# Data brief on crystals of space group P3m1 that contain nitrogen: volume per atom and density

I ran PET-OMAD-S+D3(BJ) calculations in UPET on 15 crystals of space group P3m1 that contain nitrogen, and the table below collects their volume per atom and density. Mean atomic masses come from the chemical formulas and are not part of the computed results.

```
crystal      mean atomic mass (u)  volume per atom (Å³)  density (g/cm³)
AlBN2                        16.5                   8.1             3.37
ScAlN2                       25.0                  12.0             3.46
Al3As2N                      40.8                  17.8             3.80
GaAl3N4                      25.8                  10.5             4.08
ScGaN2                       35.7                  12.5             4.74
Mg4SiSn3N8                   37.1                  12.9             4.79
GaAlN2                       31.2                  10.7             4.82
YAl2InN4                     39.2                  13.2             4.92
Al2GaInN4                    36.8                  11.7             5.23
ScInN2                       46.9                  14.5             5.39
Zn2BrN                       56.2                  16.8             5.56
InAlN2                       42.5                  12.7             5.56
AlGa5N6                      38.3                  11.0             5.76
ScGaIn2N4                    50.0                  13.9             6.00
YScAl2In2N6                  41.8                  10.9             6.35
```

- For density, the range runs from 3.37 g/cm³ for AlBN2 up to 6.35 g/cm³ for YScAl2In2N6.
- On the whole, the density follows the mean atomic mass: a higher mean atomic mass mostly comes with a higher density.
- Al3As2N and GaAlN2 do not fit the tendency. With 40.8 u against 31.2 u, Al3As2N has the higher mean atomic mass, while its density of 3.80 g/cm³ is lower than the 4.82 g/cm³ of GaAlN2.
- Although its atoms are heavier, Al3As2N is less dense than GaAlN2 because they take up more room: 17.8 Å³ per atom against 10.7 Å³. Density is mean atomic mass over volume per atom, so this accounts for the difference.

Whether each crystal here can actually be made is beyond what these calculations show. Some exist only on paper.